**Lattice parameter b, Debye temperature and mean nearest-neighbour distance of crystals of space group Ama2**

The lattice parameter b, Debye temperature and mean nearest-neighbour distance shown for the following 8 crystals of space group Ama2 were obtained by calculation, with SevenNet-0 as the method and SevenNet 0.13.0 as the code.

| crystal | b (Å) | elastic Debye temperature (K) | mean nearest-neighbour distance (Å) |
|---|---|---|---|
| CuAgHgSnSe4 | 8.31 | 114 | 2.533 |
| Zn2SnPbAs4 | 8.34 | 163 | 2.556 |
| MgZnSn2As4 | 8.47 | 191 | 2.539 |
| Zn2AlCuTe4 | 8.65 | 192 | 2.603 |
| Zn2SiSnAs4 | 8.16 | 195 | 2.445 |
| Cr2PtW | 7.04 | 236 | 2.463 |
| ReW2Mo | 7.10 | 295 | 2.585 |
| Nb2VNi | 7.04 | 328 | 2.524 |

The highest Debye temperature in the table belongs to Nb2VNi, at 328 K, and the lowest to CuAgHgSnSe4, at 114 K. In most cases, a crystal whose lattice parameter b is larger has a lower Debye temperature.

The trend does not hold for Zn2AlCuTe4 and CuAgHgSnSe4. Although Zn2AlCuTe4 has a larger lattice parameter b (8.65 Å versus 8.31 Å), its Debye temperature is higher, at 192 K compared with 114 K. The 4 crystals that contain tin have a mean Debye temperature of 166 K, while the others have a mean of 263 K.